Computed effective hole mass, density and effective electron mass, crystals that contain tellurium

The table lists the effective hole mass, density and effective electron mass of 6 crystals that contain tellurium, calculated with PBEsol in SIESTA 5.4.2.

| crystal | hole mass (mₑ) | density (g/cm³) | electron mass (mₑ) |
|---|---|---|---|
| Ca3Te2Se (P-6m2) | 0.4 | 4.3 | 0.500 |
| NaYTeSe (R3m) | 0.4 | 4.8 | 0.448 |
| Zn4TeSe3 (Cm) | 0.3 | 5.5 | 0.103 |
| Mg3Hg2Te5 (I-4m2) | 0.3 | 5.3 | 0.096 |
| MgCdHgTe3 (P3m1) | 0.1 | 5.8 | 0.050 |
| ZnCdHgTe3 (Imm2) | 0.1 | 6.4 | 0.030 |

The density ranges from 4.3 g/cm³ for Ca3Te2Se to 6.4 g/cm³ for ZnCdHgTe3. Where the effective hole mass is larger, the density tends to be lower. The mean density is 4.9 g/cm³ among the 3 crystals that contain selenium and 5.8 g/cm³ among the rest.